The table below lists the maximum shift of a host atom, outward shift of the neighbours and maximum gap near the Fermi level of 6 aluminium vacancies. All values were calculated with LDA in CP2K.

| crystal | crystal structure | defect | max. shift of a host atom (Å) | mean outward shift of neighbours (Å) | max. gap near the Fermi level (eV) |
|---|---|---|---|---|---|
| ZnAl2S4 | spinel | Al vacancy, cell of 27 atoms | 0.128 | 0.0 | 1.9 |
| Al3SbAs2 | P3m1 | Al vacancy (next to 4 As), cell of 23 atoms | 0.236 | -0.2 | 0.9 |
| Al2GaAs3 | P3m1 | Al vacancy (site 2 of 2), cell of 23 atoms | 0.255 | -0.2 | 0.8 |
| Al5InSb6 | Pm | Al vacancy (site 5 of 5), cell of 23 atoms | 0.303 | -0.2 | 0.8 |
| Al3In4Sb7 | Cm | Al vacancy (site 1 of 3), cell of 41 atoms | 0.388 | -0.3 | 0.4 |
| Al4Te2SeS | P3m1 | Al vacancy (site 1 of 4), cell of 31 atoms | 0.951 | -0.5 | 0.6 |

The largest maximum gap near the Fermi level in the table was found for the Al vacancy in ZnAl2S4 (1.9 eV), the smallest for the Al vacancy in Al3In4Sb7 (0.4 eV). Crystals with a larger maximum gap near the Fermi level generally had a smaller maximum shift of a host atom. This did not hold for the Al vacancy in Al4Te2SeS and the Al vacancy in Al3In4Sb7. The maximum gap near the Fermi level of the Al vacancy in Al4Te2SeS, 0.6 eV, exceeded that of the Al vacancy in Al3In4Sb7, 0.4 eV, but the maximum shift of a host atom of the Al vacancy in Al4Te2SeS was larger, at 0.951 Å against 0.388 Å.